Each row of the table is one of 8 crystals that contain silicon, and the columns give the maximum zone-centre phonon frequency without LO shift, minimum optical phonon frequency and density. All values come from calculations with PET-OMat-S, run in UPET 0.3.1.

```
crystal     structure  max. phonon at Γ, no LO shift (cm⁻¹)  min. optical phonon at Γ (cm⁻¹)  density (g/cm³)
Si4GeC           P3m1                                   723                               86            3.152
Si3C             P3m1                                   686                              158            2.708
Ti5TaSi2C4      P-3m1                                   666                               73            5.911
Hf2SiC           Pmmn                                   594                              -31           10.463
SrLi2Si2       I4/mmm                                   431                              126            2.452
Si2GeSn           R3m                                   422                               67            4.154
Zr3HfSi4           Pm                                   384                              125            6.666
Hf2SiPb        Pmn2_1                                   350                               47           11.634
```

The minimum optical phonon frequency ranges from -31 cm⁻¹ for Hf2SiC to 158 cm⁻¹ for Si3C. In most cases, a crystal whose density is higher has a minimum optical phonon frequency that is lower, although there are exceptions. Not every pair follows the trend. Zr3HfSi4, whose density is higher than that of Si2GeSn (6.666 g/cm³ versus 4.154 g/cm³), has a minimum optical phonon frequency of 125 cm⁻¹, which is higher than the 67 cm⁻¹ found for Si2GeSn.

Some entries in the phonon frequency column are negative. These stand for imaginary frequencies, and they show that the structure, as given, is not stable.